## Calculated maximum gap near the Fermi level, change in volume per atom and distance to the site's neighbours of silicon-doped crystals

Below are the maximum gap near the Fermi level, change in volume per atom and distance to the site's neighbours of 11 silicon-doped crystals. All values come from PBEsol calculations run in the unnamed code.

\begin{tabular}{lrrrrr}
\hline
crystal & crystal structure & defect & max. gap near the Fermi level (eV) & change in volume (\%) & mean distance to neighbours (Å) \\
\hline
SnS2 & Fd-3m & Si-doped, cell of 24 atoms & 0.842 & -3.023 & 2.342 \\
AlGaAsP & Pm & Si-doped, cell of 48 atoms & 1.067 & 0.393 & 2.387 \\
ZrO2 & P2\_1/c & Si-doped, cell of 24 atoms & 1.836 & 2.686 & 2.273 \\
AlGa3O6 & Cm & Si-doped, cell of 30 atoms & 2.565 & 0.621 & 1.663 \\
Y2CN2O2 & P6\_3/mmc & Si-doped, cell of 42 atoms & 1.992 & 1.766 & 1.581 \\
AlGa4InAs6 & Cm & Si-doped, cell of 36 atoms & 0.413 & -0.125 & 2.425 \\
Al6Ge5 & R-3c & Si-doped, cell of 66 atoms & 0.362 & -0.169 & 2.567 \\
AlGaO3 & Cm & Si-doped, cell of 30 atoms & 2.955 & -0.285 & 1.828 \\
GaInO3 & Cm & Si-doped, cell of 30 atoms & 1.180 & -1.850 & 1.830 \\
InB2N3 & Cmc2\_1 & Si-doped, cell of 48 atoms & 0.449 & 2.174 & 1.755 \\
Mg2InAgTe4 & I-42m & Si-doped, cell of 32 atoms & 0.784 & -0.967 & 2.664 \\
\hline
\end{tabular}

As a rule, a larger maximum gap near the Fermi level goes along with a smaller distance to the site's neighbours in this table. The trend does not hold for Si-doped AlGaAsP and Si-doped InB2N3. Although Si-doped AlGaAsP has the larger maximum gap near the Fermi level (1.067 eV against 0.449 eV), its distance to the site's neighbours is larger: 2.387 Å against 1.755 Å. In the comparison of Si-doped AlGaO3 with Si-doped Y2CN2O2, we found a further exception. Here Si-doped AlGaO3 has the larger maximum gap near the Fermi level (2.955 eV versus 1.992 eV for Si-doped Y2CN2O2), and still its distance to the site's neighbours is larger (1.828 Å versus 1.581 Å).